# Crystals that contain zirconium and their calculated mean nearest-neighbour distance, minimum optical phonon frequency, maximum zone-centre phonon frequency without LO shift and formation energy

The table below lists the mean nearest-neighbour distance, minimum optical phonon frequency, maximum zone-centre phonon frequency without LO shift and formation energy of 10 crystals that contain zirconium, calculated with SevenNet-0 in SevenNet 0.13.0.

| crystal | structure | mean nearest-neighbour distance (Å) | min. optical phonon at Γ (cm⁻¹) | max. phonon at Γ, no LO shift (cm⁻¹) | formation energy (eV/atom) |
|---|---|---|---|---|---|
| ZrHf3Se8 | P-4m2 | 2.73 | 23 | 188 | −1.15 |
| CaZrAl2Se6 | I-42m | 2.60 | −124 | 323 | −0.90 |
| ZrNbSi4 | C2/m | 2.55 | 78 | 382 | −0.58 |
| ZrTi2NbO8 | P-1 | 2.00 | −109 | 640 | −2.97 |
| BaZrRuPbO6 | P4mm | 2.16 | −33 | 640 | −2.10 |
| Zr2SnPbO6 | R3m | 2.11 | 40 | 740 | −2.47 |
| NaLaZr2O6 | Cm | 2.15 | −61 | 744 | −3.13 |
| Ca2ZrTiO6 | P4mm | 2.00 | 90 | 783 | −3.15 |
| Sr2Zr2Te3O3 | Pmmm | 2.59 | −389 | 834 | −1.77 |
| ZrSiGe2O6 | P4/mmm | 2.00 | −367 | 961 | −1.78 |

The highest formation energy in the table is that of ZrNbSi4, at −0.58 eV/atom, whereas Ca2ZrTiO6, at −3.15 eV/atom, has the lowest. There is a tendency for the formation energy to increase along with the mean nearest-neighbour distance: crystals with a larger mean nearest-neighbour distance mostly have a higher formation energy. One departure from the trend involves NaLaZr2O6 and ZrSiGe2O6: NaLaZr2O6 has the larger mean nearest-neighbour distance of the two (2.15 Å versus 2.00 Å) but the lower formation energy (−3.13 eV/atom versus −1.78 eV/atom). Comparable values of the mean nearest-neighbour distance (2.16 Å for BaZrRuPbO6, 2.15 Å for NaLaZr2O6) are accompanied by distinctly different values of the formation energy (−2.10 eV/atom and −3.13 eV/atom). Averaged over the 7 crystals that contain oxygen, the formation energy is −2.48 eV/atom, and over the others −0.88 eV/atom. In the phonon frequencies listed in the table, negative values denote imaginary frequencies. An imaginary frequency indicates that the structure is not stable in this form. Some of the crystals considered here exist only on paper, and calculations of this type cannot show whether all of them can be made.